Table of volume per atom, band gap and formation energy for crystals that contain magnesium

This table gives volume per atom, band gap and formation energy for 13 crystals that contain magnesium. The values are not measured. They were calculated with PBEsol, using SIESTA. The column with the mean atomic mass was not calculated. It is obtained from the formula of each crystal.

```
crystal              volume per atom (Å³)  band gap (eV)  mean atomic mass (u)  formation energy (eV/atom)
Mg3ZnSi2O8 (R-3m)                   9.554           3.62                    23                       −2.74
Mg2SeS (C2/c)                      19.163           2.15                    40                       −1.43
Mg2CdSe2S (Cmc2_1)                 26.005           2.11                    59                       −1.06
Mg2CdO3 (R3)                       13.335           1.52                    35                       −2.24
Mg3CdTeS3 (P3m1)                   25.929           0.97                    51                       −1.06
MgGeAs2 (Pna2_1)                   25.333           0.65                    62                       −0.23
CaMgCo4S8 (F-43m)                  16.993           0.58                    40                       −0.83
LiMg2In2Ni3 (P-4m2)                14.817           0.00                    58                       −0.19
MgSnAs2 (Ima2)                     22.459           0.00                    73                       −0.12
Mg5Ag3 (Amm2)                      18.996           0.00                    56                       −0.15
MgAl10In (C2/m)                    17.369           0.00                    34                        0.04
MgWSe4 (P2/c)                      23.398           0.00                    87                       −0.42
Mg2CdCu (Heusler)                  17.645           0.00                    56                       −0.05
```

Among these crystals, the volume per atom ranges from 9.554 Å³ for Mg3ZnSi2O8 to 26.005 Å³ for Mg2CdSe2S. As a rule of thumb for this table, the larger the volume per atom, the higher the mean atomic mass. Not every pair of crystals follows it. Compare Mg2SeS and LiMg2In2Ni3. Mg2SeS has the larger volume per atom, 19.163 Å³ against 14.817 Å³. Its mean atomic mass, however, is lower: 40 u against 58 u. A further exception is Mg2CdSe2S compared with MgWSe4. The volume per atom of Mg2CdSe2S is larger (26.005 Å³ versus 23.398 Å³), while its mean atomic mass is lower (59 u versus 87 u). Split the table in two groups. The 3 crystals that contain selenium have a mean volume per atom of 22.855 Å³, and all others have a mean of 18.243 Å³.